Calculations with PBE in GPAW gave the density of states near the Fermi level and outward shift of the neighbours listed here for 12 point defects in crystals that contain tin.

| crystal | crystal structure | defect | DOS within 0.4 eV of the Fermi level (states/eV per atom) | mean outward shift of neighbours (Å) |
|---|---|---|---|---|
| LiScSn | half-Heusler | Sc-on-Sn antisite, cell of 24 atoms | 0.59 | 0.09 |
| Ti2SnC | P6_3/mmc | Ti-on-Sn antisite, cell of 32 atoms | 0.58 | 0.00 |
| SnGeSiC | R3m | Si vacancy, cell of 27 atoms | 0.19 | -0.01 |
| Si4Ge2SnC3 | P3m1 | Si-on-Ge antisite (3-fold site), cell of 30 atoms | 0.15 | -0.04 |
| Si5Ge2SnC4 | P3m1 | Si-on-Ge antisite (3-fold site), cell of 36 atoms | 0.16 | -0.04 |
| Si4Ge4SnC | Cm | Si-on-Ge antisite (site 2 of 4), cell of 30 atoms | 0.11 | -0.04 |
| Si3GeSnC3 | P3m1 | C vacancy (next to 3 Si and 1 Sn), cell of 31 atoms | 0.20 | -0.10 |
| Si2Ge3Sn | P3m1 | Ge-on-Sn antisite, cell of 24 atoms | 0.07 | -0.12 |
| Ge2Sn | P-3m1 | Ge-on-Sn antisite, cell of 24 atoms | 0.15 | -0.13 |
| Ge7Sn | P-43m | Sn vacancy, cell of 31 atoms | 0.26 | -0.42 |
| Ge3Sn | P-4m2 | Sn vacancy, cell of 31 atoms | 0.25 | -0.44 |
| GeSn7 | P-43m | Sn vacancy (next to 4 Sn), cell of 31 atoms | 0.33 | -0.56 |

We saw no clear link between the outward shift of the neighbours and the density of states near the Fermi level of these crystals. The smallest outward shift of the neighbours in the table belonged to the Sn vacancy in GeSn7 (-0.56 Å), the largest to the Sc-on-Sn antisite in LiScSn (0.09 Å).